For 10 crystals that contain bromine, we calculated the transverse speed of sound, Young's modulus and density with SevenNet-0, using SevenNet 0.13.0. The results are given below.

```
crystal,transverse speed of sound (km/s),Young's modulus (GPa),density (g/cm³)
Cs2Sr2BrCl5 (I4/mmm),1.78,25,3.01
Cs3Mg3Br7Cl2 (C2/m),1.39,19,3.69
Cs2CdPbBrCl5 (Pmmm),1.47,23,4.00
RbCdBr3 (cubic perovskite),1.55,27,4.19
Cs2CdPbBr3Cl3 (Pmmm),1.44,23,4.21
CsCdBr3 (cubic perovskite),1.51,28,4.55
La2C2BrN4Cl (Pm),2.37,70,4.69
La2C2BrN4Cl (P-1),2.42,73,4.69
CsTlBr3 (cubic perovskite),1.23,19,4.72
Bi4IBr3O4 (Pm),1.10,23,7.29
```

The transverse speed of sound is highest for La2C2BrN4Cl (P-1) (2.42 km/s) and lowest for Bi4IBr3O4 (1.10 km/s). The Young's modulus mostly increases together with the transverse speed of sound. The trend does not hold for Cs2Sr2BrCl5 and CsCdBr3. Although the transverse speed of sound of Cs2Sr2BrCl5 is higher (1.78 km/s compared with 1.51 km/s), its Young's modulus is lower, at 25 GPa against 28 GPa. The 6 crystals that contain chlorine have a mean transverse speed of sound of 1.81 km/s, compared with 1.35 km/s for the others.